Table of lattice parameter a and density for crystals of space group I4/mmm

The table lists the lattice parameter a and density of 10 crystals of space group I4/mmm, which we calculate with PW91 in GPAW. We add the mean atomic mass from the formula. It is not a result of the calculations.

```
crystal  a (Å)  density (g/cm³)  mean atomic mass (u)
VAl3     3.772              3.7                 32.97
In       3.965              7.0                114.82
Bi2SeO2  3.919              9.2                105.79
YNi2B2C  3.537              6.1                 39.99
Bi2TeO2  4.012              9.2                115.51
Li3In    4.160              3.0                 33.91
Sn       3.931              7.2                118.71
NbNi3    3.635              9.0                 67.25
Si2Sn    3.388              4.9                 58.29
K2PdF4   4.377              3.5                 37.23
```

For these crystals, the lattice parameter a tells us little about the density: the two show no clear relation. The lattice parameter a is largest for K2PdF4, at 4.377 Å, and smallest for Si2Sn, at 3.388 Å. PW91 usually gives volumes slightly larger than measured, and so densities slightly too low.